This table collects the minimum optical phonon frequency, volume per atom, maximum zone-centre phonon frequency without LO shift and density of 13 crystals that contain strontium. The values come from MACE-MPA-0 calculations carried out in MACE.

```
crystal     structure  min. optical phonon at Γ (cm⁻¹)  volume per atom (Å³)  max. phonon at Γ, no LO shift (cm⁻¹)  density (g/cm³)
SrHf3O6           R32                          -227.31                  13.0                                   653             9.21
BaSrTa2O6        Amm2                            65.57                  13.9                                   507             8.17
SrZrHfPbO6        I-4                           -85.31                  14.3                                   763             7.67
SrEu3O4         Pm-3m                            94.56                  16.8                                   283             7.52
SrZnOsO4         I4mm                          -206.15                  13.3                                   820             7.24
Ba3SrHf2O8       Amm2                           -79.28                  16.8                                   758             6.95
BaSrZrPbO6      F-43m                          -160.72                  15.6                                   738             6.61
Sr2RuMoO6        I4/m                           -42.32                  12.9                                   508             6.03
Sr2ZrSnO6        I4/m                           -80.47                  14.0                                   727             5.69
RbSrLaTeO6      F-43m                          -122.49                  16.0                                   712             5.55
Sr2Zr3SnO9     P4/mmm                          -156.01                  14.7                                   768             5.34
Sr2NbSbO6        Amm2                           -88.07                  15.6                                   761             5.16
SrAlInO4          R3m                            66.92                  13.9                                   687             5.02
```

Knowing the volume per atom of a crystal in this table says little about its density. In g/cm³, the density is 1.6605 times the mean atomic mass in u divided by the volume per atom in Å³. With almost equal volumes per atom, 13.9 Å³ for BaSrTa2O6 and 14.0 Å³ for Sr2ZrSnO6, the two crystals still differ markedly in density: 8.17 g/cm³ against 5.69 g/cm³. Negative entries in the table denote imaginary phonon frequencies. Their presence indicates that the structure is not stable in this form. Not all of these crystals need be attainable in practice. Calculations of this type cannot decide that, and some exist only on paper.